## Survey of maximum shift of a host atom and density of states near the Fermi level across point defects in crystals that contain copper

For 12 point defects in crystals that contain copper, the maximum shift of a host atom and density of states near the Fermi level were calculated with r2SCAN using VASP 6.6.1, and the results are collected in the table below.

| crystal | crystal structure | defect | max. shift of a host atom (Å) | DOS within 0.4 eV of the Fermi level (states/eV per atom) |
|---|---|---|---|---|
| MgCu4Sn | F-43m | Cu vacancy, cell of 23 atoms | 0.04 | 0.28 |
| Al4CuPt | I422 | Cu-on-Al antisite, cell of 24 atoms | 0.15 | 0.34 |
| MgCuSn | half-Heusler | Mg vacancy, cell of 23 atoms | 0.04 | 0.37 |
| Al3NiCuPt | P4mm | Ni-on-Cu antisite, cell of 24 atoms | 0.06 | 0.29 |
| CuS | P6_3/mmc | S vacancy (4-fold site), cell of 35 atoms | 1.02 | 0.47 |
| Ta2Cu3Ag | P3m1 | Ag-on-Ta antisite (next to 6 Cu and 6 Ta), cell of 24 atoms | 0.08 | 0.53 |
| Al3CuAg | P3m1 | Al vacancy (12-fold site), cell of 29 atoms | 0.12 | 0.26 |
| SrCuSb | P6_3/mmc | Sb vacancy, cell of 23 atoms | 0.06 | 0.24 |
| Al5CuW2 | P4/mmm | H interstitial, cell of 33 atoms | 0.09 | 0.15 |
| Al2Cu | I4/mcm | Al vacancy, cell of 23 atoms | 0.12 | 0.35 |
| Cu | fcc | H interstitial, cell of 28 atoms | 0.04 | 0.27 |
| GaCuS2 | R-3m | O interstitial, cell of 29 atoms | 0.78 | 0.14 |

At 0.53 states/eV per atom, the density of states near the Fermi level of the Ag-on-Ta antisite in Ta2Cu3Ag exceeds that of every other entry, and at 0.14 states/eV per atom, the density of states near the Fermi level of the O interstitial in GaCuS2 is below all the rest. The density of states near the Fermi level and the maximum shift of a host atom do not appear to be related in any consistent way here.